The table lists the mean nearest-neighbour distance and density of 11 crystals that contain germanium, calculated with PET-OMat-S in UPET 0.3.1. The mean atomic mass is not a calculated result. It follows from the formula.

```
crystal            mean atomic mass (u)  mean nearest-neighbour distance (Å)  density (g/cm³)
Ta5Ge3 (P6_3/mcm)                140.33                               2.6487           13.774
EuIrGe3 (I4mm)                   112.41                               2.6049            9.213
Ge3Sn2 (R-3m)                     91.06                               2.6007            5.245
Zr2TaGe6 (C222)                   88.80                               2.7228            8.336
Ge2Sn (P3m1)                      87.99                               2.5917            5.207
TaMnGe4 (C2/m)                    87.73                               2.6582            9.485
Si2Ge3Pb (P3m1)                   80.21                               2.4758            5.261
Ge2Sn5C3 (R3m)                    77.48                               2.3797            6.019
VSiGe (P4/nmm)                    50.55                               2.6001            6.026
GeSnO4 (R-3m)                     42.56                               1.7815            2.816
HfSiGeO6 (P2)                     41.69                               1.7042            3.772
```

Where the density is higher, the mean nearest-neighbour distance tends to be larger as well. Ta5Ge3 breaks this tendency: its density is higher than that of Zr2TaGe6 (13.774 g/cm³ against 8.336 g/cm³), yet its mean nearest-neighbour distance is smaller (2.6487 Å against 2.7228 Å). Of these, Zr2TaGe6 has the largest mean nearest-neighbour distance (2.7228 Å) and HfSiGeO6 the smallest mean nearest-neighbour distance (1.7042 Å).